## Crystals that contain niobium: calculated transverse speed of sound and elastic constant C12

Here we gather the calculated transverse speed of sound and elastic constant C12 of 10 crystals that contain niobium. Every value was obtained with PBEsol using the unnamed plane-wave code.

```
crystal   structure  transverse speed of sound (km/s)  C12 (GPa)
BaNbSb2      I4/mmm                               2.1       65.2
NbSi2        P6_422                               5.1       75.8
NbSiC2          R3m                               4.0      116.6
NbVPC           R3m                               4.2      117.9
TaNb2Mo3     P4/mmm                               2.9      147.4
TaNb      CsCl type                               2.0      155.2
NbMnGaCo      F-43m                               3.4      162.6
Ta2NbC3       P-3m1                               4.3      168.8
Ta4NbN5       P-6m2                               4.3      212.6
NbRuN        P4/nmm                               4.0      281.8
```

No clear trend emerges when the transverse speed of sound is set against the elastic constant C12 for the crystals listed here. The transverse speed of sound ranges from 2.0 km/s for TaNb up to 5.1 km/s for NbSi2, so these two crystals mark the lowest and the highest transverse speed of sound in the table.